Point defects in crystals that contain silicon: maximum shift of a host atom, defect formation energy and outward shift of the neighbours

The maximum shift of a host atom, defect formation energy and outward shift of the neighbours below were calculated for 13 point defects in crystals that contain silicon with MACE-MPA-0, using MACE.

```
crystal    crystal structure                                            defect  max. shift of a host atom (Å)  defect formation energy (eV)  mean outward shift of neighbours (Å)
YTaCu2Si4               P4mm               Cu-on-Ta antisite, cell of 32 atoms                          0.146                          2.27                                 -0.02
Zr3SiO8                P-43m                      Si vacancy, cell of 47 atoms                          0.256                         14.13                                  0.26
ZrSi5N8                  I-4        Si vacancy (site 2 of 2), cell of 27 atoms                          1.138                          6.50                                  0.69
Si2GeN4                   Pm         N vacancy (site 7 of 8), cell of 27 atoms                          0.201                          1.94                                 -0.14
SiGeN2O                   Cm        O vacancy (next to 2 Si), cell of 29 atoms                          0.234                          6.07                                 -0.23
LaMg4Si3              P4/mmm        Si vacancy (9-fold site), cell of 31 atoms                          0.185                          1.41                                 -0.19
Ti2SiGeO8                 C2         O vacancy (site 2 of 4), cell of 23 atoms                          0.493                          5.68                                 -0.34
MgSiAs2                I-42d                      Mg vacancy, cell of 31 atoms                          0.322                          2.30                                 -0.28
MoSiC2                   R3m                C-on-Mo antisite, cell of 28 atoms                          0.308                          2.85                                 -0.17
SiC                     Imm2  C-on-Si antisite (site 1 of 3), cell of 30 atoms                          0.368                          1.44                                 -0.21
Si5GeSn2                Cmm2               Ge-on-Sn antisite, cell of 32 atoms                          0.141                         -0.23                                 -0.14
SiO2                    Ima2         O vacancy (site 2 of 3), cell of 35 atoms                          0.387                          6.13                                 -0.31
Si3P4                  I-43d                P-on-Si antisite, cell of 28 atoms                          0.049                          0.83                                 -0.02
```

The highest defect formation energy belongs to the Si vacancy in Zr3SiO8 (14.13 eV), the lowest to the Ge-on-Sn antisite in Si5GeSn2 (-0.23 eV). A larger maximum shift of a host atom tends to go with a higher defect formation energy. The O vacancy in Ti2SiGeO8 and the Si vacancy in Zr3SiO8 break the pattern. The maximum shift of a host atom of the O vacancy in Ti2SiGeO8 is larger (0.493 Å against 0.256 Å), but its defect formation energy is lower (5.68 eV against 14.13 eV). The C-on-Si antisite in SiC and the O vacancy in SiGeN2O are another exception. The C-on-Si antisite in SiC has the larger maximum shift of a host atom (0.368 Å against 0.234 Å), yet its defect formation energy is lower than that of the O vacancy in SiGeN2O (1.44 eV against 6.07 eV). Averaged over the 4 crystals that contain oxygen, the defect formation energy is 8.00 eV. Over the remaining crystals it is 2.15 eV.

The energies given are for neutral defects and for atoms exchanged with the pure elements.